For 9 crystals that contain tellurium, the density, volume per atom and band gap were calculated with SCAN using VASP 6.6.1, and the table gives the results. No calculation enters the mean atomic mass, which the formula alone fixes.

```
crystal,structure,mean atomic mass (u),density (g/cm³),volume per atom (Å³),band gap (eV)
Na2Te,antifluorite,57.9,3.03,31.8,2.643
Be2TeSe,P-4m2,56.1,4.73,19.7,2.220
SrTe,rock salt,107.6,4.75,37.6,2.133
Pb2TeS,R-3m,143.5,7.93,30.1,0.750
MgHgTeSe,Pmm2,107.9,5.86,30.6,0.665
GaAgTe2,I-42d,108.2,5.96,30.2,0.469
Sn2TeS,R-3m,99.3,5.90,27.9,0.000
LaTe,rock salt,133.3,6.50,34.0,0.000
HfTe,WC type,153.0,11.13,22.8,0.000
```

Across the table, the density says little about the volume per atom. Dividing the mean atomic mass by the volume per atom gives the density. In u and Å³, a factor of 1.6605 yields g/cm³. Be2TeSe and SrTe match closely in density (4.73 g/cm³, 4.75 g/cm³) yet not in volume per atom (19.7 Å³, 37.6 Å³).